This table records the maximum zone-centre phonon frequency without LO shift, elastic constant C12, elastic constant C13 and density calculated for 15 crystals that contain nitrogen. VASP was used with PBEsol throughout.

```
crystal           max. phonon at Γ, no LO shift (cm⁻¹)  C12 (GPa)  C13 (GPa)  density (g/cm³)
Li6NCl3 (P-3m1)                                    669      23.49      17.18              1.9
Ca2N (R-3m)                                        408      29.68       6.29              2.2
HgNO3 (R3m)                                       1266      40.23      18.74              6.4
GaIn2As2N (P3m1)                                   551      48.98      45.08              5.9
Al4PN3 (R3m)                                       728      74.98      91.41              3.0
AlGaIn4N6 (P3m1)                                   752     106.15      94.56              6.4
B4AsPN2 (P-42m)                                    964     108.43     113.44              4.1
Sc3AlN4 (I4/mmm)                                   596     111.55     125.94              4.3
YGa2InN4 (P-42m)                                   641     125.92     125.03              6.0
YAlInN3 (P3m1)                                     627     141.46      98.33              6.4
Ti3CN2 (P-3m1)                                     663     145.96     164.83              5.3
HfGeN2 (P4/mmm)                                    451     157.56     109.11             10.0
AlGaB2N4 (P-42m)                                   939     189.80     174.67              4.4
Nb2W2CN (P4mm)                                     652     192.36     206.89             12.8
Hf2TiN3 (I4/mmm)                                   633     226.12     119.52             11.5
```

The calculated elastic constant C13 was highest for Nb2W2CN (206.89 GPa) and lowest for Ca2N (6.29 GPa). In most cases, a higher elastic constant C13 went with a higher elastic constant C12. Sc3AlN4 and HfGeN2 went against this. With an elastic constant C13 of 125.94 GPa, Sc3AlN4 exceeded HfGeN2, at 109.11 GPa, yet the elastic constant C12 of Sc3AlN4 was 111.55 GPa and thus lower than the 157.56 GPa of HfGeN2.